I ran PBE+D3(BJ) calculations in VASP for 7 point defects in crystals that contain germanium, and the table below gives the defect formation energy and density of states near the Fermi level that came out of them.

| crystal | crystal structure | defect | defect formation energy (eV) | DOS within 0.4 eV of the Fermi level (states/eV per atom) |
|---|---|---|---|---|
| Ge | diamond | F interstitial, cell of 33 atoms | -1.8 | 0.114 |
| Si2GeC | R3m | Si-on-C antisite (next to 3 Ge and 1 Si), cell of 32 atoms | -0.4 | 0.150 |
| GeSnSe4 | P2/m | Se-on-Ge antisite, +1.5% biaxial strain in the (100) plane, cell of 24 atoms | 0.7 | 0.212 |
| ZnSiGe2Te2 | R3m | Te-on-Zn antisite, cell of 24 atoms | 1.1 | 0.234 |
| GeSeS | P3m1 | Se vacancy (site 1 of 2), cell of 23 atoms | 0.8 | 0.241 |
| GeSn3Se8 | C2/m | Sn vacancy (site 1 of 2), cell of 23 atoms | 3.0 | 0.260 |
| CdGe2SnTe2 | R3m | Sn-on-Te antisite (next to 3 Cd), cell of 24 atoms | 0.9 | 0.263 |

The highest density of states near the Fermi level belongs to the Sn-on-Te antisite in CdGe2SnTe2 and the lowest density of states near the Fermi level belongs to the F interstitial in Ge, with values of 0.263 states/eV per atom and 0.114 states/eV per atom. The defect formation energy and the density of states near the Fermi level broadly go together here, so that a higher defect formation energy usually comes with a higher density of states near the Fermi level. The Te-on-Zn antisite in ZnSiGe2Te2 and the Se vacancy in GeSeS go against the trend. With a defect formation energy of 1.1 eV, the Te-on-Zn antisite in ZnSiGe2Te2 lies above the Se vacancy in GeSeS at 0.8 eV, while its density of states near the Fermi level is lower, at 0.234 states/eV per atom against 0.241 states/eV per atom. Among the crystals that contain tin, of which there are 3, the mean density of states near the Fermi level comes to 0.245 states/eV per atom. The other crystals have a mean of 0.185 states/eV per atom.

The defects are all neutral, and their energies refer to atoms exchanged with the pure elements.